**Point defects in crystals that contain titanium: change in volume per atom, distance to the site's neighbours and substitution energy**

This exercise uses 7 point defects in crystals that contain titanium. Their change in volume per atom, distance to the site's neighbours and substitution energy come from calculations with SevenNet-0 in SevenNet 0.13.0.

```
crystal      crystal structure                      defect  change in volume (%)  mean distance to neighbours (Å)  substitution energy (eV)
TiNbPb2O6               P4/mmm   N-doped, cell of 30 atoms                 2.701                           2.0510                     2.333
Zr2TiGeO8                 Pmmm   F-doped, cell of 36 atoms                 1.130                           2.3078                    −0.785
TiN                  NiAs type   O-doped, cell of 36 atoms                −0.054                           2.1360                    −1.787
BaSrTi2O6                  R3m   F-doped, cell of 30 atoms                 0.194                           2.2439                    −0.632
TiAl3               Cu3Au type  Sn-doped, cell of 32 atoms                 1.428                           2.8887                     0.501
Ti3Al2Mo3C4               P3m1  Nb-doped, cell of 48 atoms                 0.231                           2.1491                    −0.395
TiSi3O8                   Immm   F-doped, cell of 36 atoms                 0.533                           1.9976                     0.009
```

Of all the crystals, N-doped TiNbPb2O6 has the highest substitution energy. It is 2.333 eV. At the other end stands O-doped TiN, with −1.787 eV. Sort the crystals by change in volume per atom. The substitution energy then mostly grows as well. So a larger change in volume per atom tends to mean a higher substitution energy. Not every pair follows the trend. Take F-doped Zr2TiGeO8 and Nb-doped Ti3Al2Mo3C4, with a change in volume per atom of 1.130 % and 0.231 %. The substitution energy values are −0.785 eV and −0.395 eV. So the substitution energy of F-doped Zr2TiGeO8 is lower, against the trend. The defects are neutral. Their energies are for atoms exchanged with the pure elements.